**Point defects in crystals that contain oxygen and their calculated maximum shift of a host atom and outward shift of the neighbours**

The following table summarizes the maximum shift of a host atom and outward shift of the neighbours calculated for 11 point defects in crystals that contain oxygen, where every calculation used SevenNet-0 in SevenNet 0.13.0.

```
crystal      crystal structure                                      defect  max. shift of a host atom (Å)  mean outward shift of neighbours (Å)
Hf2VAlO8                   I-4   O vacancy (next to 1 V), cell of 23 atoms                           0.56                                  0.47
Ta3VO8                    Cmmm  Ta vacancy (site 2 of 2), cell of 23 atoms                           0.38                                  0.25
Li4TiO4                   Cmcm   O vacancy (site 2 of 2), cell of 35 atoms                           0.32                                  0.22
Zr3GeO8                  I-42m  Zr vacancy (8-fold site), cell of 23 atoms                           0.31                                  0.16
LaAlO3                    Imma                La vacancy, cell of 39 atoms                           0.25                                  0.11
TiPbSO2                   P4mm                Pb vacancy, cell of 29 atoms                           0.24                                  0.14
CeO2                  fluorite                 O vacancy, cell of 23 atoms                           0.20                                  0.08
ScAl2InO6                   R3         Al-on-Sc antisite, cell of 40 atoms                           0.19                                 -0.12
Ca3Cu2Cl2O4             I4/mmm                 O vacancy, cell of 43 atoms                           0.17                                 -0.08
BaZrO3        cubic perovskite                Zr vacancy, cell of 39 atoms                           0.17                                  0.07
CaTiO3        cubic perovskite                Ca vacancy, cell of 39 atoms                           0.12                                  0.12
```

Among the crystals in the table, the O vacancy in Hf2VAlO8 has the largest outward shift of the neighbours (0.47 Å), whereas the Al-on-Sc antisite in ScAl2InO6 has the smallest (-0.12 Å). Across the table, the maximum shift of a host atom generally follows the outward shift of the neighbours: where the outward shift of the neighbours is larger, the maximum shift of a host atom is usually larger too. For the Ca vacancy in CaTiO3 and the Al-on-Sc antisite in ScAl2InO6 the tendency does not hold. With 0.12 Å, the outward shift of the neighbours of the Ca vacancy in CaTiO3 is larger than the -0.12 Å of the Al-on-Sc antisite in ScAl2InO6, yet its maximum shift of a host atom, 0.12 Å, is smaller than 0.19 Å.